For 12 indium vacancies, we calculated the outward shift of the neighbours and maximum shift of a host atom with PBEsol, running VASP 6.6.1. Here is what came out.

```
crystal       crystal structure                                                defect  mean outward shift of neighbours (Å)  max. shift of a host atom (Å)
Al2In4Sb3As3               P3m1            In vacancy (site 3 of 4), cell of 35 atoms                                −0.528                           0.60
AlIn2Sb3                  I-4m2                          In vacancy, cell of 29 atoms                                −0.499                           0.56
AlIn2Sb2N                  P3m1            In vacancy (4-fold site), cell of 23 atoms                                −0.493                           0.56
AlIn6As6P                    Cm            In vacancy (site 5 of 6), cell of 27 atoms                                −0.407                           0.50
In4As3P                     R3m            In vacancy (site 4 of 4), cell of 31 atoms                                −0.343                           0.45
Al3In2As4P                 Imm2           In vacancy (next to 4 As), cell of 29 atoms                                −0.331                           0.36
AlIn4P5                      Cm            In vacancy (site 1 of 4), cell of 29 atoms                                −0.238                           0.33
KIn9Ni2                  P6/mmm  In vacancy (next to 8 In and 2 Ni), cell of 23 atoms                                −0.061                           0.22
GaIn2Te3                  P-3m1                          In vacancy, cell of 23 atoms                                 0.024                           0.14
Y2ScInN4                    R3m                          In vacancy, cell of 31 atoms                                 0.118                           0.12
In2O3                      R-3c                          In vacancy, cell of 29 atoms                                 0.204                           0.24
GaIn3Cu4O8                P-3m1            In vacancy (site 2 of 2), cell of 47 atoms                                 0.243                           0.24
```

Where the maximum shift of a host atom is larger, the outward shift of the neighbours is usually smaller. The trend does not hold for the In vacancy in GaIn3Cu4O8 compared with the In vacancy in GaIn2Te3. With 0.24 Å against 0.14 Å, the In vacancy in GaIn3Cu4O8 has the larger maximum shift of a host atom, but its outward shift of the neighbours of 0.243 Å is larger than that of the In vacancy in GaIn2Te3, which is 0.024 Å. The outward shift of the neighbours ranges from −0.528 Å for the In vacancy in Al2In4Sb3As3 up to 0.243 Å for the In vacancy in GaIn3Cu4O8.